Below are the band gap and lattice parameter c of 8 crystals of space group Pmc2_1 that contain indium. All values come from calculations with PBEsol in SIESTA. These results do not show whether each crystal can be made. Some are known only on paper.

| crystal | band gap (eV) | c (Å) |
|---|---|---|
| AlInP2 | 1.41 | 6.61 |
| GaInN2 | 0.50 | 5.48 |
| InAlSb2 | 0.49 | 7.39 |
| LiInSnO4 | 0.22 | 5.41 |
| ZrHfIn2 | 0.00 | 7.62 |
| InAgSnO4 | 0.00 | 5.58 |
| InCuSnO4 | 0.00 | 5.43 |
| InHgSnO4 | 0.00 | 5.57 |

Across this set, the band gap does not follow the lattice parameter c in any clear way. Averaged over the 4 crystals that contain oxygen, the band gap comes to 0.06 eV. For the others the mean is 0.60 eV.